Using MACE 0.3.16 at the MACE-MPA-0 level, we obtain the elastic constant C12, lattice parameter a and formation energy of 15 crystals with the Heusler structure, listed in the table.

| crystal | C12 (GPa) | a (Å) | formation energy (eV/atom) |
|---|---|---|---|
| Ga2AuPd | 96 | 6.41 | −0.2926 |
| AgAuHg2 | 69 | 6.87 | 0.0945 |
| Ni2AuSn | 152 | 6.18 | −0.1130 |
| AuPd2Sn | 119 | 6.53 | −0.3844 |
| NbAl2Ni | 124 | 6.09 | −0.1742 |
| NiAg2Sn | 104 | 6.51 | 0.1587 |
| Ga2AgAu | 71 | 6.62 | −0.0370 |
| Li2AgSb | 47 | 6.55 | −0.4196 |
| CsNa2P | 15 | 7.56 | −0.1651 |
| AlCoAg2 | 124 | 6.24 | 0.1841 |
| ScZn2Ni | 92 | 6.20 | −0.3133 |
| MnNi2Sn | 138 | 6.07 | −0.1946 |
| NbAlFe2 | 160 | 5.93 | −0.3739 |
| V2FeW | 206 | 5.98 | −0.0614 |
| MgInNi2 | 94 | 6.19 | −0.1989 |

Crystals with a larger lattice parameter a mostly have a lower elastic constant C12. A comparison of AuPd2Sn and ScZn2Ni runs against this tendency. AuPd2Sn has the larger lattice parameter a of the two (6.53 Å against 6.20 Å), while its elastic constant C12 (119 GPa) is higher than that of ScZn2Ni (92 GPa). NiAg2Sn and MgInNi2 contradict the tendency too. The lattice parameter a is 6.51 Å for NiAg2Sn and 6.19 Å for MgInNi2, so NiAg2Sn has the larger lattice parameter a, yet the elastic constant C12 of NiAg2Sn, at 104 GPa, is higher than the value of 94 GPa for MgInNi2. V2FeW has the highest elastic constant C12 in the table (206 GPa), and CsNa2P has the lowest elastic constant C12 (15 GPa).